## Ionisation energy and minimum direct gap of films that contain chlorine

For 8 films that contain chlorine we calculated ionisation energy and minimum direct gap with SCAN, using VASP 6.6.1, and collected the results in the table. Structural relaxation was done beforehand, with PBE.

| crystal | crystal structure | film | ionisation energy (eV) | minimum direct gap (eV) |
|---|---|---|---|---|
| Cs6IClO2(11-20) | P-6m2 | 12.2 Å | 2.1 | 1.424 |
| BaBrCl(100) | P4/nmm | 12.3 Å | 7.6 | 5.246 |
| RbNaICl(110) | P4mm | 12.9 Å | 6.0 | 4.565 |
| CsCl(110) | rock salt | 22.5 Å | 5.8 | 4.849 |
| KCl(110) | rock salt | 13.5 Å | 6.1 | 5.059 |
| Cd2P3Cl(001) | C2/c | 11.3 Å | 5.3 | 0.334 |
| Rb2TiCl6(111) | Fm-3m | 17.7 Å | 7.1 | 2.537 |
| CsNaCl2(11-20) | R-3m | 4.4 Å | 6.2 | 5.304 |

The highest ionisation energy in the table belongs to BaBrCl(100), at 7.6 eV. At the other end is Cs6IClO2(11-20), with 2.1 eV. The ionisation energy and the minimum direct gap tend to rise together: a higher ionisation energy usually comes with a larger minimum direct gap. Rb2TiCl6(111) and CsCl(110) go against this. The ionisation energy is 7.1 eV for Rb2TiCl6(111) and 5.8 eV for CsCl(110), while the minimum direct gap is 2.537 eV for Rb2TiCl6(111) and 4.849 eV for CsCl(110), so Rb2TiCl6(111) has the smaller minimum direct gap despite its higher ionisation energy. Averaged over the 3 crystals that contain caesium, the ionisation energy is 4.7 eV, against 6.4 eV for the rest.